The table lists ionisation energy, electron affinity and band gap for 6 films that contain sulfur, calculated with MS0 in VASP 6.6.1. The crystal structures had been relaxed with HSE06 before these calculations.

| crystal | crystal structure | film | ionisation energy (eV) | electron affinity (eV) | band gap (eV) |
|---|---|---|---|---|---|
| Ga4CdSb4S(11-20) | R3m | 8.6 Å | 4.877 | 3.89 | 1.0 |
| InAg2BS4(100) | I-4 | 13.9 Å | 5.308 | 3.65 | 1.7 |
| BeAg2SnS4(100) | I-4 | 14.1 Å | 5.499 | 3.75 | 1.8 |
| Ag3AsS4(100) | Pmn2_1 | 3.9 Å | 5.712 | 3.66 | 2.1 |
| YS2(010) | C2/m | 8.5 Å | 5.232 | 2.74 | 2.5 |
| Mg2CdSeS2(010) | Cmc2_1 | 3.6 Å | 6.356 | 2.78 | 3.6 |

For the electron affinity, the two ends of the table are YS2(010) at 2.74 eV and Ga4CdSb4S(11-20) at 3.89 eV. There is a tendency for the electron affinity to be smaller in crystals whose band gap is larger. BeAg2SnS4(100) and InAg2BS4(100) go against this. The band gap is 1.8 eV for BeAg2SnS4(100) and 1.7 eV for InAg2BS4(100), while the electron affinity is 3.75 eV for BeAg2SnS4(100) and 3.65 eV for InAg2BS4(100), so BeAg2SnS4(100) has the larger electron affinity despite its larger band gap. The 3 crystals that contain silver have a mean electron affinity of 3.69 eV. The others average 3.14 eV.